Calculated defect formation energy, maximum shift of a host atom and outward shift of the neighbours for aluminium vacancies in crystals that contain silver

For 6 aluminium vacancies in crystals that contain silver, we calculated the defect formation energy, maximum shift of a host atom and outward shift of the neighbours with MACE-MPA-0, using MACE. The results are given below.

```
crystal   crystal structure                                                                  defect  defect formation energy (eV)  max. shift of a host atom (Å)  mean outward shift of neighbours (Å)
BaAlAgH6              F-43m                                            Al vacancy, cell of 35 atoms                         1.493                            0.4                                 0.354
Al2CoAg              P4/mmm                                            Al vacancy, cell of 31 atoms                         1.627                            0.2                                 0.057
Al5Ag3                 Amm2                              Al vacancy (site 1 of 4), cell of 31 atoms                         0.446                            0.1                                −0.045
Al3Ag                  C2/m                    Al vacancy (next to 4 Ag and 8 Al), cell of 35 atoms                         0.239                            0.1                                −0.043
Al5Ag2                 R-3m                              Al vacancy (site 1 of 3), cell of 27 atoms                         0.712                            0.1                                −0.027
AlAg                WC type  Al vacancy, +0.8% biaxial strain in the (0001) plane, cell of 35 atoms                         0.305                            0.0                                −0.028
```

- Where the defect formation energy is higher, the outward shift of the neighbours is usually larger too.
- The Al vacancy in Al2CoAg departs from this trend. Its defect formation energy is higher than that of the Al vacancy in BaAlAgH6 (1.627 eV against 1.493 eV), yet its outward shift of the neighbours is smaller (0.057 Å against 0.354 Å).
- The outward shift of the neighbours is largest for the Al vacancy in BaAlAgH6 (0.354 Å) and smallest for the Al vacancy in Al5Ag3 (−0.045 Å).

The defects carry no charge, and their energies assume exchange of atoms with the pure elements.